For 12 films that contain nickel I calculated the work function and density of states near the Fermi level with PBEsol, using VASP 6.6.1, and collected the results below.

| crystal | crystal structure | film | work function (eV) | DOS within 0.2 eV of the Fermi level (states/eV per atom) |
|---|---|---|---|---|
| YNi(001) | – | 11 Å, Ni at the surface | 3.17 | 0.6 |
| KNi2Sb2P2(100) | Immm | 15.7 Å | 3.93 | 0.5 |
| FeNi(100) | Pmmn | 3.8 Å | 4.35 | 1.1 |
| CoNiSiGe(010) | Pmc2_1 | 11.7 Å | 4.35 | 0.4 |
| NiMo(110) | – | 11 Å, Ni at the surface | 4.37 | 1.0 |
| AlNi(100) | C2/m | 16.0 Å | 4.53 | 0.6 |
| NiSb2(010) | Pnnm | 12.6 Å | 4.54 | 0.5 |
| CoNiCu(11-20) | P3m1 | 6.2 Å | 4.55 | 1.1 |
| NiAg2Sn(100) | P4/nmm | 6.3 Å | 4.56 | 0.6 |
| CoNi2Si6(110) | Immm | 12.3 Å | 4.94 | 0.2 |
| Mn2Ni3Pd3(111) | – | 8 Å, Pd at the surface | 5.20 | 1.1 |
| CoNiB2(100) | P2_1/m | 7.4 Å | 5.24 | 0.7 |

The largest work function belongs to CoNiB2(100) (5.24 eV), the smallest to YNi(001) (3.17 eV). I don't see any clear relation between work function and density of states near the Fermi level in this table.